The table below lists the band gaps of 10 crystals that contain aluminium, which I calculated with PBEsol in Elk 10.4.9. All structures had been relaxed with r2SCAN first, and the calculations here were done on those. The mean atomic mass did not need a calculation and simply followed from the chemical formula.

| crystal | structure | mean atomic mass (u) | band gap (eV) |
|---|---|---|---|
| SrLaAlO4 | I4mm | 45.36 | 3.0 |
| AlGaBN3 | P3m1 | 24.92 | 2.8 |
| MgAl2C2 | P-3m1 | 20.46 | 1.7 |
| Al3InAsP3 | Pmm2 | 45.45 | 1.3 |
| YScAlN3 | P3m1 | 33.81 | 0.2 |
| AlAs | NiAs type | 50.95 | 0.0 |
| AlAs | rock salt | 50.95 | 0.0 |
| Al2InNi3 | P-3m1 | 57.48 | 0.0 |
| Al3Ni2Ru | Cmmm | 49.90 | 0.0 |
| TaAl2Cu | P4/mmm | 74.61 | 0.0 |

The mean atomic mass and the band gap tended to move in opposite directions: where the mean atomic mass was higher, the band gap was mostly smaller. This did not hold for SrLaAlO4 compared with MgAl2C2. With a higher mean atomic mass of 45.36 u against 20.46 u, SrLaAlO4 still had a larger band gap, 3.0 eV against 1.7 eV. A close pair in mean atomic mass was SrLaAlO4 and Al3InAsP3, at 45.36 u and 45.45 u. Their band gap was not close at all: 3.0 eV and 1.3 eV.